### Data on point defects in crystals that contain oxygen: gap between filled and empty levels and maximum atomic spin moment

Below are the gap between filled and empty levels and maximum atomic spin moment of 8 point defects in crystals that contain oxygen. All values come from r2SCAN0 calculations run in the unnamed code. Structures used here come from an earlier relaxation with PBE.

```
crystal	crystal structure	defect	gap between filled and empty levels (eV)	max. spin moment of an atom (μB)
AlFe2BiO6	R3	Al vacancy, cell of 39 atoms	1.58	4.041
LiCrO2	C2/m	N-doped, cell of 32 atoms	3.04	2.477
Sc2P3H3O9	P6_3/m	Sc vacancy, cell of 33 atoms	2.77	0.559
KBrO3	R3m	Br interstitial, cell of 46 atoms	3.44	0.482
SiO2	C2	Ga-doped, cell of 24 atoms	1.04	0.243
Ti2N2O	Cmc2_1	N interstitial, cell of 31 atoms	2.65	0.189
AlGaIn2O6	R3	Hg-doped, cell of 40 atoms	0.00	0.181
TiSiO4	P2	Sb-doped, cell of 36 atoms	3.01	0.172
```

The maximum atomic spin moment is largest for the Al vacancy in AlFe2BiO6 (4.041 μB) and smallest for Sb-doped TiSiO4 (0.172 μB). Here the maximum atomic spin moment shows no consistent relation to the gap between filled and empty levels. Although their gaps between filled and empty levels are close (3.04 eV for N-doped LiCrO2, 3.01 eV for Sb-doped TiSiO4), the maximum atomic spin moment of N-doped LiCrO2 is 2.477 μB and that of Sb-doped TiSiO4 is 0.172 μB.